### The densities of states near the Fermi level of crystals of space group I4/mmm

This table brings together 9 crystals of space group I4/mmm and reports their densities of states near the Fermi level, which we compute with AM05 in Quantum ESPRESSO. All calculations start from structures that r2SCAN had already relaxed. We derive the mean atomic mass from the formula rather than from the calculations.

| crystal | DOS within 0.2 eV of the Fermi level (states/eV per atom) | mean atomic mass (u) |
|---|---|---|
| NbSi2 | 0.3 | 49.69 |
| Ca2HgH6 | 0.1 | 31.87 |
| Sr2Ti2Sb2OF2 | 0.4 | 63.17 |
| PtGe2 | 0.5 | 113.45 |
| MoSi2 | 0.1 | 50.71 |
| Ca2CdH6 | 0.0 | 22.07 |
| SrFe2As2 | 0.6 | 69.83 |
| ZrW2N3 | 0.5 | 83.49 |
| Al2Cu | 0.4 | 39.17 |

Of all entries, SrFe2As2 shows the highest density of states near the Fermi level (0.6 states/eV per atom), while Ca2CdH6 shows the lowest (0.0 states/eV per atom). The table shows a tendency for the density of states near the Fermi level to increase along with the mean atomic mass. Compare MoSi2 with Al2Cu: the mean atomic mass of MoSi2, 50.71 u, exceeds that of Al2Cu, 39.17 u, yet the density of states near the Fermi level of MoSi2, 0.1 states/eV per atom, is lower than the 0.4 states/eV per atom of Al2Cu.